For 7 point defects in crystals that contain germanium, the maximum atomic spin moment and gap between filled and empty levels were calculated with PBE+D3 using GPAW, and the results are collected in the table below. The geometries used here were obtained from an earlier relaxation with PBEsol.

```json
[
  {"crystal": "Al2Ga2GeO8", "crystal structure": "Cm", "defect": "Ga vacancy (4-fold site), cell of 25 atoms", "max. spin moment of an atom (μB)": 0.42, "gap between filled and empty levels (eV)": 0.0},
  {"crystal": "Si3GeO8", "crystal structure": "C2", "defect": "Cu interstitial, cell of 25 atoms", "max. spin moment of an atom (μB)": 0.30, "gap between filled and empty levels (eV)": 0.4},
  {"crystal": "Si2Ge3SnN8", "crystal structure": "Pm", "defect": "Ge vacancy (site 2 of 3), cell of 27 atoms", "max. spin moment of an atom (μB)": 0.34, "gap between filled and empty levels (eV)": 0.0},
  {"crystal": "GeO2", "crystal structure": "P4_12_12", "defect": "Sb-doped, cell of 24 atoms", "max. spin moment of an atom (μB)": 0.18, "gap between filled and empty levels (eV)": 0.3},
  {"crystal": "SiGeO4", "crystal structure": "P-42_1m", "defect": "12.5% N", "max. spin moment of an atom (μB)": 0.29, "gap between filled and empty levels (eV)": 0.4},
  {"crystal": "Si3Ge3N8", "crystal structure": "R3", "defect": "N interstitial, cell of 29 atoms", "max. spin moment of an atom (μB)": 0.16, "gap between filled and empty levels (eV)": 0.5},
  {"crystal": "Si2GeN4", "crystal structure": "P2_1/m", "defect": "Si vacancy (site 1 of 2), cell of 27 atoms", "max. spin moment of an atom (μB)": 0.36, "gap between filled and empty levels (eV)": 0.0}
]
```

The maximum atomic spin moment ranges from 0.16 μB for the N interstitial in Si3Ge3N8 to 0.42 μB for the Ga vacancy in Al2Ga2GeO8. The gap between filled and empty levels and the maximum atomic spin moment broadly move in opposite directions: crystals with a larger gap between filled and empty levels mostly show a smaller maximum atomic spin moment. For the Cu interstitial in Si3GeO8 and Sb-doped GeO2 the pattern is reversed: the Cu interstitial in Si3GeO8 has the larger gap between filled and empty levels (0.4 eV vs 0.3 eV) but the larger maximum atomic spin moment (0.30 μB vs 0.18 μB).